We calculated the birefringence, electronic permittivity and mean nearest-neighbour distance of 9 crystals that contain magnesium. The method was r2SCAN, and the program was the unnamed code. The calculations do not give the mean atomic mass. We obtain it from the formula.

<table>
<tr><th>crystal</th><th>structure</th><th>birefringence, extraordinary less ordinary index</th><th>electronic relative permittivity</th><th>mean nearest-neighbour distance (Å)</th><th>mean atomic mass (u)</th></tr>
<tr><td>CaMgSn2O6</td><td>R3</td><td>-0.0998</td><td>3.61</td><td>2.07</td><td>39.8</td></tr>
<tr><td>Mg3ZnTe4</td><td>P-43m</td><td>0.0000</td><td>5.57</td><td>2.72</td><td>81.1</td></tr>
<tr><td>MgS</td><td>rock salt</td><td>0.0000</td><td>4.90</td><td>2.60</td><td>28.2</td></tr>
<tr><td>MgSe</td><td>zinc blende</td><td>0.0000</td><td>4.24</td><td>2.58</td><td>51.6</td></tr>
<tr><td>CsMgF3</td><td>cubic perovskite</td><td>0.0000</td><td>2.37</td><td>2.27</td><td>42.8</td></tr>
<tr><td>MgS</td><td>P6_3mc</td><td>0.0049</td><td>3.76</td><td>2.45</td><td>28.2</td></tr>
<tr><td>Sr2MgWO6</td><td>I4/m</td><td>0.0109</td><td>4.05</td><td>2.07</td><td>47.9</td></tr>
<tr><td>Mg2TeS</td><td>P3m1</td><td>0.0165</td><td>4.49</td><td>2.54</td><td>52.1</td></tr>
<tr><td>NaMg2AlTe4</td><td>I-42m</td><td>0.0230</td><td>5.01</td><td>2.72</td><td>76.1</td></tr>
</table>

As a rule, the electronic permittivity is higher where the mean nearest-neighbour distance is larger. The rule does not always hold. Sr2MgWO6 and CsMgF3 are a counterexample. With 2.27 Å against 2.07 Å, CsMgF3 has the larger mean nearest-neighbour distance. But its electronic permittivity is lower: 2.37, against 4.05 for Sr2MgWO6. The electronic permittivity is highest for Mg3ZnTe4 (5.57) and lowest for CsMgF3 (2.37). The electronic permittivity averages 5.02 over the 3 crystals that contain tellurium. Over the other crystals it averages 3.82.